Table of volume per atom, band gap and density for crystals of space group F-43m that contain silicon

The table lists the volume per atom, band gap and density of 12 crystals of space group F-43m that contain silicon. All values were calculated with PBEsol in Quantum ESPRESSO. With PBEsol, band gaps usually come out smaller than in experiment.

```json
[
  {"crystal": "SiCO4", "volume per atom (Å³)": 13.386, "band gap (eV)": 5.9, "density (g/cm³)": 2.15},
  {"crystal": "SnSiO4", "volume per atom (Å³)": 22.404, "band gap (eV)": 3.0, "density (g/cm³)": 2.60},
  {"crystal": "CsKSiF6", "volume per atom (Å³)": 17.405, "band gap (eV)": 7.2, "density (g/cm³)": 3.33},
  {"crystal": "Si8Ge7C", "volume per atom (Å³)": 19.592, "band gap (eV)": 0.0, "density (g/cm³)": 3.95},
  {"crystal": "Mg4SiGeO8", "volume per atom (Å³)": 9.772, "band gap (eV)": 3.9, "density (g/cm³)": 3.96},
  {"crystal": "Mg4SiSnO8", "volume per atom (Å³)": 10.416, "band gap (eV)": 3.1, "density (g/cm³)": 4.24},
  {"crystal": "Mg4SiPbO8", "volume per atom (Å³)": 10.777, "band gap (eV)": 1.7, "density (g/cm³)": 5.07},
  {"crystal": "BaSiSO6", "volume per atom (Å³)": 10.425, "band gap (eV)": 0.0, "density (g/cm³)": 5.19},
  {"crystal": "TiNi4SiO8", "volume per atom (Å³)": 9.676, "band gap (eV)": 0.7, "density (g/cm³)": 5.38},
  {"crystal": "BeFeCoSi", "volume per atom (Å³)": 9.380, "band gap (eV)": 0.0, "density (g/cm³)": 6.72},
  {"crystal": "MnNiRhSi", "volume per atom (Å³)": 12.135, "band gap (eV)": 0.0, "density (g/cm³)": 8.37},
  {"crystal": "ZnCoRuSi", "volume per atom (Å³)": 11.710, "band gap (eV)": 0.0, "density (g/cm³)": 8.99}
]
```

There is an inverse trend between the band gap and the density. Crystals with a larger band gap mostly show a lower density. Mg4SiPbO8 and Si8Ge7C break the pattern. The band gap is 1.7 eV for Mg4SiPbO8 and 0.0 eV for Si8Ge7C. The density is 5.07 g/cm³ for Mg4SiPbO8 and 3.95 g/cm³ for Si8Ge7C, so that of Mg4SiPbO8 is higher. Mg4SiGeO8 and SnSiO4 are another exception. Mg4SiGeO8 has the larger band gap, with 3.9 eV against 3.0 eV. Yet its density is higher than that of SnSiO4, with 3.96 g/cm³ against 2.60 g/cm³.